# Calculated band gaps of crystals that contain barium

For 13 crystals that contain barium, the table gives band gaps as calculated with optB88-vdW in CP2K 2026.2. The crystal structures were relaxed beforehand with another method, PBEsol. Mean atomic masses are taken from the formula and are not results of the calculations.

| crystal | structure | mean atomic mass (u) | band gap (eV) |
|---|---|---|---|
| BaH2 | Pnma | 46.4 | 2.89 |
| BaZrO3 | cubic perovskite | 55.3 | 3.19 |
| BaClF | P4/nmm | 63.9 | 5.39 |
| Ba2SrAl3Si3H3 | R3 | 44.2 | 0.82 |
| BaAlSiH | P3m1 | 48.4 | 0.87 |
| Ba2ZrTiO6 | Fm-3m | 51.0 | 2.34 |
| Ba2ZnWO6 | Fm-3m | 62.0 | 3.10 |
| BaSiGe | I4_1md | 79.3 | 0.00 |
| Ba2ZnTeO6 | Fm-3m | 56.4 | 0.78 |
| BaTiO3 | cubic perovskite | 46.6 | 1.77 |
| Ba10Br4N5Cl | R-3m | 89.9 | 1.17 |
| BaNa4CS | P-6m2 | 39.1 | 0.00 |
| BaHfS3 | P4mm | 82.4 | 0.72 |

For the 3 crystals that contain silicon, the mean band gap comes to 0.56 eV. The other crystals give a mean of 2.13 eV. In this table the band gap and the mean atomic mass show no clear relation.